**Crystals of space group R-3m that contain carbon: densities of states near the Fermi level**

For 10 crystals of space group R-3m that contain carbon we compute the densities of states near the Fermi level with LDA, using VASP 6.6.1, and collect the results in the table below. All structures enter these calculations after a prior relaxation with PBEsol. The calculations do not produce the mean atomic mass. We obtain it from the formula.

\begin{tabular}{lrr}
\hline
crystal & mean atomic mass (u) & DOS within 0.2 eV of the Fermi level (states/eV per atom) \\
\hline
Nb2C & 65.94 & 0.7 \\
Ti2C & 35.91 & 0.6 \\
Hf2C & 123.00 & 0.5 \\
TiCrC2 & 30.97 & 0.5 \\
Zr2C & 64.82 & 0.5 \\
Nb2CN & 52.96 & 0.3 \\
HfTa4C5 & 96.23 & 0.3 \\
Zr5C2N3 & 52.22 & 0.3 \\
In2CO & 64.41 & 0.2 \\
Ga2CO & 41.86 & 0.1 \\
\hline
\end{tabular}

The density of states near the Fermi level spans a range from 0.1 states/eV per atom for Ga2CO to 0.7 states/eV per atom for Nb2C. Knowing the density of states near the Fermi level of a crystal in this table tells little about its mean atomic mass.